# Calculated values of electron affinity, minimum direct gap and ionisation energy for films that contain germanium

For 12 films that contain germanium, the electron affinity, minimum direct gap and ionisation energy were calculated with PBEsol, using GPAW with local orbitals. The results are collected in the following table. The atomic positions and cells had been relaxed with r2SCAN before the present calculations were made.

```
crystal            crystal structure              film  electron affinity (eV)  minimum direct gap (eV)  ionisation energy (eV)
MgGeP2(110)                    I-42d             6.1 Å                     4.7                    0.534                    5.27
CdGeP2(110)                    I-42d             8.1 Å                     4.4                    1.016                    5.35
Ge2BiSbTe5(010)                   Cm             9.1 Å                     4.4                    0.159                    4.51
Si2Ge2SnC(11-20)                P3m1             3.8 Å                     4.3                    0.837                    4.87
Ge5C(11-20)                     P3m1             3.8 Å                     4.2                    0.712                    4.64
Sc2GeTe4(100)                  I-4m2             5.8 Å                     4.2                    1.225                    5.05
Si2GeSnC2(11-20)                P3m1             3.5 Å                     4.1                    0.955                    4.99
Ge6TeSe5(010)                     Cm            11.9 Å                     4.0                    1.068                    4.92
GeSn2Te2Se(11-20)               P3m1             4.3 Å                     3.7                    1.181                    4.65
SiGe(10-10)                 wurtzite  16.9 Å, H-capped                     3.5                    0.659                    4.13
GeSn(10-10)                 wurtzite   3.7 Å, H-capped                     3.3                    1.409                    4.70
SiGeSn2(11-20)                  P3m1   6.3 Å, H-capped                     3.2                    1.903                    4.85
```

Crystals with a larger electron affinity tended to have a smaller minimum direct gap. This did not hold for Sc2GeTe4(100) and SiGe(10-10). The electron affinity of Sc2GeTe4(100) was larger (4.2 eV against 3.5 eV), while its minimum direct gap was larger (1.225 eV against 0.659 eV). The comparison of CdGeP2(110) with Ge5C(11-20) gave one more exception. In spite of the larger electron affinity of CdGeP2(110), 4.4 eV compared with 4.2 eV, its minimum direct gap of 1.016 eV was larger than the 0.712 eV of Ge5C(11-20). The electron affinity ranged from 3.2 eV for SiGeSn2(11-20) to 4.7 eV for MgGeP2(110). Averaged over the 5 crystals that contain tin, the electron affinity came to 3.7 eV, against 4.2 eV for the remaining crystals.